Below are the distance to the site's neighbours and change in volume per atom of 13 cadmium-doped crystals. All values were calculated with PBEsol using the unnamed code.

| crystal | crystal structure | defect | mean distance to neighbours (Å) | change in volume (%) |
|---|---|---|---|---|
| Bi | R-3m | Cd-doped, cell of 32 atoms | 3.158 | -2.142 |
| YAl4N5 | C2/m | Cd-doped, cell of 60 atoms | 2.274 | 1.573 |
| MgHg3Te4 | I-42m | Cd-doped, cell of 32 atoms | 2.808 | -0.118 |
| In6SbAsP4 | C222 | Cd-doped, cell of 24 atoms | 2.612 | -0.471 |
| NaIn2TlC2 | P-6m2 | Cd-doped, cell of 24 atoms | 3.568 | -0.241 |
| AlN | wurtzite | Cd-doped, cell of 72 atoms | 2.154 | 1.252 |
| Si3N4 | P31c | Cd-doped, cell of 28 atoms | 2.079 | 5.008 |
| MoP2 | Cmc2_1 | Cd-doped, cell of 36 atoms | 2.639 | 2.097 |
| KZn2BBr2O3 | R32 | Cd-doped, cell of 63 atoms | 2.158 | 1.036 |
| MgMnMo2N4 | P-3m1 | Cd-doped, cell of 32 atoms | 2.278 | 1.947 |
| Ga2Se3 | Cc | Cd-doped, cell of 50 atoms | 2.617 | 0.364 |
| AlBN2 | Pmc2_1 | Cd-doped, cell of 32 atoms | 2.096 | 2.509 |
| BaCu2O2 | I4_1/amd | Cd-doped, cell of 30 atoms | 2.256 | 1.884 |

Where the change in volume per atom is larger, the distance to the site's neighbours is usually smaller. A case that breaks the pattern is Cd-doped MoP2 next to Cd-doped KZn2BBr2O3. Its change in volume per atom is larger, 2.097 % compared with 1.036 %, and still its distance to the site's neighbours is larger, 2.639 Å compared with 2.158 Å.